14 crystals of three elements, reflectance at 589 nm and minimum direct gap. All values calculated with PBEsol in VASP.

```
crystal                    reflectance at 589 nm (%)  minimum direct gap (eV)
Pb3Te2Se (I4/mmm)                                 69                    0.304
CdSiAs2 (I-42d)                                   46                    0.581
Li3BiO4 (I-43m)                                   18                    1.199
LaSeO (Cmce)                                      31                    1.327
Nb2MoO8 (Cmm2)                                    25                    1.707
TaTlF8 (Amm2)                                     10                    2.034
LaYO3 (cubic perovskite)                          21                    2.045
NbTlF8 (Amm2)                                     10                    2.169
ZnCN2 (R-3m)                                      18                    3.245
LaGaO3 (cubic perovskite)                         17                    3.562
ZnSiO3 (R3c)                                      12                    3.668
Al7InN8 (P-3m1)                                   19                    3.789
CaWO4 (I4_1/a)                                    15                    3.995
SiC2N4 (Pn-3m)                                     8                    4.226
```

- As a tendency, minimum direct gap is smaller in crystals whose reflectance at 589 nm is higher.
- Compare Al7InN8 and TaTlF8: reflectance at 589 nm 19 % against 10 %, minimum direct gap 3.789 eV against 2.034 eV. Here the higher reflectance at 589 nm comes with a minimum direct gap that is larger.
- The highest reflectance at 589 nm belongs to Pb3Te2Se, at 69 %. The lowest belongs to SiC2N4, at 8 %.